### Crystals of three elements: densities of states near the Fermi level

We have now calculated the densities of states near the Fermi level for 11 crystals of three elements, using PBE in CP2K, and the results are collected in the table. The crystal structures were relaxed beforehand with PBE+D3(BJ). The mean atomic mass in the table follows from the formula alone, so no calculation was needed for it.

| crystal | structure | mean atomic mass (u) | DOS within 0.2 eV of the Fermi level (states/eV per atom) |
|---|---|---|---|
| OsI2F2 | Cmmm | 96.41 | 0.689 |
| RuWO4 | P-6m2 | 58.15 | 0.609 |
| MoTeC | Cmc2_1 | 78.52 | 0.525 |
| TaMoSe4 | P-6m2 | 98.80 | 0.436 |
| ReMoTe4 | Cm | 132.09 | 0.434 |
| HfNbSe4 | P2/m | 97.88 | 0.418 |
| HfTeSe | P-6m2 | 128.35 | 0.325 |
| TaGaSe4 | P2/m | 94.43 | 0.292 |
| Hf2P3I3 | Pm | 103.83 | 0.170 |
| Ta2PdS6 | C2/m | 73.41 | 0.134 |
| ZrHfSe6 | Pm | 92.94 | 0.134 |

The mean atomic mass barely separates OsI2F2 from HfNbSe4, at 96.41 u and 97.88 u, while the density of states near the Fermi level does, at 0.689 states/eV per atom and 0.418 states/eV per atom. Across these crystals, the density of states near the Fermi level does not follow the mean atomic mass in any obvious direction. The mean density of states near the Fermi level is 0.262 states/eV per atom among the 4 crystals that contain hafnium and 0.446 states/eV per atom among those that don't.